Calculated density of states near the Fermi level and maximum shift of a host atom for point defects in crystals that contain rhodium

I ran PBE calculations in the unnamed plane-wave code for 10 point defects in crystals that contain rhodium, and the table collects the resulting density of states near the Fermi level and maximum shift of a host atom.

| crystal | crystal structure | defect | DOS within 0.4 eV of the Fermi level (states/eV per atom) | max. shift of a host atom (Å) |
|---|---|---|---|---|
| LaRh3B2 | P6/mmm | Rh-on-B antisite, cell of 36 atoms | 0.437 | 0.41 |
| PtRh | P4/mmm | Pt vacancy, cell of 31 atoms | 1.618 | 0.07 |
| CoRh | WC type | Rh-on-Co antisite, cell of 36 atoms | 1.233 | 0.03 |
| CaRh2 | cubic Laves | Rh vacancy, cell of 23 atoms | 0.965 | 0.08 |
| Li2Ga4PtRh | R-3m | C interstitial, cell of 33 atoms | 0.302 | 0.58 |
| Pd2Rh | CdI2 type | Rh-on-Pd antisite, cell of 27 atoms | 1.768 | 0.03 |
| RhRu3 | P-6m2 | Rh vacancy, cell of 35 atoms | 0.986 | 0.03 |
| LiRh2Si2 | P4/mbm | Li-on-Si antisite, cell of 30 atoms | 0.253 | 0.20 |
| LaLuRh6B4 | P6/mmm | Lu-on-Rh antisite, cell of 36 atoms | 0.392 | 0.70 |
| RhIr3O8 | P2/m | N interstitial, cell of 25 atoms | 0.462 | 1.15 |

Crystals with a larger maximum shift of a host atom mostly turn out to have a lower density of states near the Fermi level. The N interstitial in RhIr3O8 and the Li-on-Si antisite in LiRh2Si2 break the pattern. With 1.15 Å, the N interstitial in RhIr3O8 has the larger maximum shift of a host atom (against 0.20 Å for the Li-on-Si antisite in LiRh2Si2), while its density of states near the Fermi level of 0.462 states/eV per atom is higher than the 0.253 states/eV per atom of the Li-on-Si antisite in LiRh2Si2.